Table of mean nearest-neighbour distance and density for crystals that contain indium

Listed here are 13 crystals that contain indium with their mean nearest-neighbour distance and density. These are calculated values, obtained with PBEsol in GPAW, not measurements. The mean atomic mass is not a result of the calculations. It follows directly from the chemical formula.

```
crystal             mean atomic mass (u)  mean nearest-neighbour distance (Å)  density (g/cm³)
LiIn2Bi (Heusler)                    111                                 3.23            7.116
InAu2Sn (P4/mmm)                     157                                 3.00           12.605
InBiSe (P3m1)                        134                                 2.96            8.233
InCuAu2Sn2 (Immm)                    135                                 2.77           11.289
GaInSb2 (I-42d)                      107                                 2.69            5.681
GaIn3Sb3As (Cm)                      107                                 2.65            5.692
Al2InSb2As (P3m1)                     81                                 2.59            4.700
In2SeS (Pmn2_1)                       85                                 2.58            5.846
Ga5InSb4As2 (P3m1)                    92                                 2.57            5.524
In2Ni2Au (P3m1)                      109                                 2.56           10.888
Al3In2Sb2As3 (Cm)                     78                                 2.54            4.739
MnInAsSe (R3m)                        81                                 2.54            5.106
AlIn3N4 (Cm)                          53                                 2.02            6.301
```

As a rule, crystals with a higher mean atomic mass also have a larger mean nearest-neighbour distance, though the tendency is not strict. Compare In2Ni2Au with Al2InSb2As: the mean atomic mass of In2Ni2Au is higher (109 u against 81 u), while its mean nearest-neighbour distance is smaller (2.56 Å against 2.59 Å). This runs against the tendency.

Although the mean atomic mass of LiIn2Bi (111 u) is close to that of In2Ni2Au (109 u), their mean nearest-neighbour distances are well apart, at 3.23 Å and 2.56 Å. The largest mean nearest-neighbour distance in the table belongs to LiIn2Bi (3.23 Å). The smallest mean nearest-neighbour distance belongs to AlIn3N4 (2.02 Å).